## Oxygen-doped crystals: calculated change in volume per atom and distance to the site's neighbours

Below are calculated values of the change in volume per atom and distance to the site's neighbours for 19 oxygen-doped crystals. The method is SevenNet-l3i5, and the program is SevenNet.

```
crystal	crystal structure	defect	change in volume (%)	mean distance to neighbours (Å)
Zr2CN	Pmmm	O-doped, +3% biaxial strain in the (100) plane, cell of 32 atoms	-0.20	2.412
NaF	rock salt	O-doped, cell of 32 atoms	1.61	2.412
Zr4C3N	R-3m	O-doped, cell of 32 atoms	-0.04	2.406
YSc2InN4	P4/mmm	O-doped, cell of 32 atoms	0.25	2.404
Zr3CN2	I4/mmm	O-doped, cell of 30 atoms	-0.09	2.396
TaNb3PN3	Pm	O-doped, cell of 32 atoms	0.05	2.374
TaNb2CN2	C2	O-doped, +2.4% biaxial strain in the (100) plane, cell of 24 atoms	-0.60	2.298
Ta3CN2	Cm	O-doped, cell of 36 atoms	-0.23	2.288
Nb2N	P-31m	O-doped, cell of 27 atoms	0.20	2.237
Ta2NbC3	P-6m2	O-doped, cell of 36 atoms	-0.66	2.209
Ti4C3N	R-3m	O-doped, cell of 32 atoms	0.02	2.207
AlIn2N3	P3m1	O-doped, cell of 36 atoms	1.05	2.198
ScAl2N3	P-3m1	O-doped, cell of 36 atoms	0.57	2.174
Al2PN	P3m1	O-doped, cell of 36 atoms	2.26	2.150
InAlN2	R3m	O-doped, cell of 28 atoms	-0.04	2.129
TaInS2	P-6m2	O-doped, cell of 36 atoms	-0.66	2.077
ZnGeN2	R3m	O-doped, −0.8% biaxial strain in the (0001) plane, cell of 28 atoms	0.54	2.012
BeSiN2	I-42d	O-doped, cell of 32 atoms	0.51	1.845
BN	zinc blende	O-doped, cell of 54 atoms	-0.04	1.659
```

For these crystals, the change in volume per atom and the distance to the site's neighbours appear unrelated.